Point defects in crystals that contain magnesium, computed defect formation energy and maximum shift of a host atom

The table lists the defect formation energy and maximum shift of a host atom of 17 point defects in crystals that contain magnesium, calculated with PET-MAD-S 1.6 in UPET.

```json
[
  {"crystal": "Mg2TeS", "crystal structure": "P-4m2", "defect": "Mg interstitial, cell of 33 atoms", "defect formation energy (eV)": 2.309, "max. shift of a host atom (Å)": 0.80},
  {"crystal": "MgAuSn", "crystal structure": "half-Heusler", "defect": "Sn vacancy, cell of 23 atoms", "defect formation energy (eV)": 1.873, "max. shift of a host atom (Å)": 0.10},
  {"crystal": "MgAgSb", "crystal structure": "I-4m2", "defect": "H interstitial, +1.2% biaxial strain in the (001) plane, cell of 25 atoms", "defect formation energy (eV)": 1.254, "max. shift of a host atom (Å)": 0.44},
  {"crystal": "MgCuO2", "crystal structure": "I4_1/amd", "defect": "H interstitial, cell of 33 atoms", "defect formation energy (eV)": 0.184, "max. shift of a host atom (Å)": 0.32},
  {"crystal": "Mg2Pd3Si", "crystal structure": "R-3m", "defect": "Si vacancy, cell of 23 atoms", "defect formation energy (eV)": 2.088, "max. shift of a host atom (Å)": 0.07},
  {"crystal": "Mg2ZnCdO4", "crystal structure": "P4/mmm", "defect": "Mg vacancy, cell of 31 atoms", "defect formation energy (eV)": 6.449, "max. shift of a host atom (Å)": 0.18},
  {"crystal": "Mg5TeS4", "crystal structure": "R-3m", "defect": "Mg vacancy (site 2 of 3), cell of 29 atoms", "defect formation energy (eV)": 3.218, "max. shift of a host atom (Å)": 0.36},
  {"crystal": "Mg2Zn2CdO5", "crystal structure": "R3m", "defect": "Cd-on-Zn antisite (site 1 of 2), cell of 30 atoms", "defect formation energy (eV)": 1.065, "max. shift of a host atom (Å)": 0.18},
  {"crystal": "Mg", "crystal structure": "hcp", "defect": "H interstitial, cell of 37 atoms", "defect formation energy (eV)": 0.079, "max. shift of a host atom (Å)": 0.07},
  {"crystal": "LuMg", "crystal structure": "CsCl type", "defect": "Lu vacancy, cell of 31 atoms", "defect formation energy (eV)": 1.434, "max. shift of a host atom (Å)": 0.22},
  {"crystal": "Mg8TeSe3S4", "crystal structure": "P3m1", "defect": "S vacancy (site 3 of 4), cell of 47 atoms", "defect formation energy (eV)": 5.023, "max. shift of a host atom (Å)": 0.28},
  {"crystal": "La2MgZn3Al4", "crystal structure": "P-4m2", "defect": "Zn vacancy (4-fold site), cell of 29 atoms", "defect formation energy (eV)": 1.944, "max. shift of a host atom (Å)": 0.12},
  {"crystal": "Mg3Pb2As2O2", "crystal structure": "I4/mmm", "defect": "Mg interstitial, cell of 37 atoms", "defect formation energy (eV)": 1.439, "max. shift of a host atom (Å)": 1.17},
  {"crystal": "MgZnSeS", "crystal structure": "P3m1", "defect": "Se vacancy (next to 4 Mg), cell of 47 atoms", "defect formation energy (eV)": 4.327, "max. shift of a host atom (Å)": 0.21},
  {"crystal": "BaLaMg4", "crystal structure": "F-43m", "defect": "Mg vacancy, cell of 23 atoms", "defect formation energy (eV)": 1.204, "max. shift of a host atom (Å)": 0.09},
  {"crystal": "MgPb2SeS2", "crystal structure": "Immm", "defect": "Pb vacancy, cell of 29 atoms", "defect formation energy (eV)": 1.941, "max. shift of a host atom (Å)": 0.14},
  {"crystal": "Mg4CdTe4Se", "crystal structure": "R-3m", "defect": "Li interstitial, cell of 31 atoms", "defect formation energy (eV)": -0.740, "max. shift of a host atom (Å)": 0.27}
]
```

Sorting by the maximum shift of a host atom gives no recognizable order in the defect formation energy. The defects considered are neutral, and atoms are exchanged with the pure elements.